# Calculation of density of states near the Fermi level and Fermi velocity for crystals of four elements

The density of states near the Fermi level and Fermi velocity of 8 crystals of four elements were obtained from PBE calculations performed with GPAW and are collected in the table. Prior to these calculations, the structures were relaxed with rev-vdW-DF2. The mean atomic mass is not a result of the calculations but follows directly from the chemical formula.

```
crystal  structure  DOS within 0.2 eV of the Fermi level (states/eV per atom)  mean Fermi velocity (×10⁵ m/s)  mean atomic mass (u)
TiPbSeC       P3m1                                                       0.43                            5.93                 86.51
ZrPbAsN       P3m1                                                       0.42                            6.93                 96.84
GePbSeC       P3m1                                                       0.34                            8.00                 92.70
ZnGeSeS       Amm2                                                       0.30                            4.70                 62.26
ZnPbSeS       Amm2                                                       0.27                            3.55                 95.90
GePbTeC       P3m1                                                       0.24                           12.20                104.86
GaInBiN       P3m1                                                       0.20                            9.40                101.88
ZnCdSeS       Amm2                                                       0.20                            3.79                 72.21
```

Where the mean atomic mass is higher, the Fermi velocity is mostly higher too. ZnPbSeS goes against this: its mean atomic mass is higher than that of TiPbSeC (95.90 u against 86.51 u), yet its Fermi velocity is lower (3.55 ×10⁵ m/s against 5.93 ×10⁵ m/s). Averaged over the 3 crystals that contain sulfur, the Fermi velocity is 4.01 ×10⁵ m/s. For the remaining crystals, the average is 8.49 ×10⁵ m/s. Among the crystals listed, the Fermi velocity is highest for GePbTeC, at 12.20 ×10⁵ m/s, and lowest for ZnPbSeS, at 3.55 ×10⁵ m/s.